Here are 6 crystals of space group P4/mmm with their degree of spin polarisation near the Fermi level and volume per atom. None of these numbers were measured. They come from r2SCAN calculations run in VASP 6.6.1.

```
crystal    degree of spin polarisation (%)  volume per atom (Å³)
TiAlCo2                               94.6                  12.3
Sr2TaFeO6                             67.5                  12.7
NbFePb2O6                             61.9                  12.8
Mn2CoPd                               26.3                  13.4
SrCrO2                                83.5                  13.6
Al2CoAg                               21.6                  13.8
```

The volume per atom ranges from 12.3 Å³ for TiAlCo2 up to 13.8 Å³ for Al2CoAg. In most cases, the crystal with the larger volume per atom has the lower degree of spin polarisation near the Fermi level. The tendency does not hold for SrCrO2 and NbFePb2O6. With 13.6 Å³ against 12.8 Å³, SrCrO2 has the larger volume per atom, but with 83.5 % against 61.9 %, its degree of spin polarisation near the Fermi level is higher.